## Crystals that contain copper: volume per atom, density and Fermi velocity

Below are the calculated volume per atom, density and Fermi velocity of 6 crystals that contain copper. The calculations used N12 as implemented in VASP 6.6.1.

| crystal | volume per atom (Å³) | density (g/cm³) | mean Fermi velocity (×10⁵ m/s) |
|---|---|---|---|
| InCuPd2 (I4/mmm) | 15.19 | 10.692 | 10.24 |
| NiCuPdSb (Pmmm) | 14.17 | 10.263 | 4.62 |
| NiCuPdSn (Pmmm) | 14.12 | 10.209 | 5.85 |
| InNiCuPd (Pmmm) | 14.10 | 10.111 | 5.12 |
| Cu3Pd (I4/mmm) | 12.48 | 9.884 | 8.46 |
| InNi2Cu (I4/mmm) | 12.88 | 9.529 | 7.06 |

The volume per atom and the Fermi velocity vary largely independently of one another across the table. The Fermi velocity ranges from 4.62 ×10⁵ m/s for NiCuPdSb to 10.24 ×10⁵ m/s for InCuPd2.